### Results: formation energy and maximum atomic spin moment of crystals of space group Amm2

This page collects the formation energy and maximum atomic spin moment of 10 crystals of space group Amm2, as calculated with PBE in Quantum ESPRESSO 7.5. The mean atomic mass was worked out from the formula of each crystal, not from the calculations.

| crystal | formation energy (eV/atom) | mean atomic mass (u) | max. spin moment of an atom (μB) |
|---|---|---|---|
| CoAuC2 | 0.9560 | 70 | 1.51 |
| MnFeNi3Pd3 | -0.1148 | 76 | 3.64 |
| Mn2Fe3Ni3Pt4 | -0.1424 | 103 | 3.33 |
| Hf2NbCr2MoN6 | -0.9135 | 61 | 2.16 |
| MgCd2CuO4 | -1.1960 | 47 | 0.59 |
| MnFeS2O8 | -1.3174 | 25 | 4.13 |
| AlFeBi2O6 | -1.5888 | 60 | 3.58 |
| TiFeBi2O6 | -1.6403 | 62 | 3.18 |
| Be3CuO4 | -2.0331 | 19 | 0.58 |
| CaMgTi4O8 | -2.8702 | 27 | 0.09 |

A higher mean atomic mass tends to go with a higher formation energy, although not in every case. This does not hold for TiFeBi2O6 and MgCd2CuO4. The mean atomic mass of TiFeBi2O6 is higher (62 u against 47 u), but its formation energy of -1.6403 eV/atom is lower than the -1.1960 eV/atom of MgCd2CuO4. The formation energy is highest for CoAuC2 and lowest for CaMgTi4O8, at 0.9560 eV/atom and -2.8702 eV/atom respectively. Averaged over the 6 entries that contain oxygen, the formation energy comes to -1.7743 eV/atom, against -0.0537 eV/atom for the remaining crystals.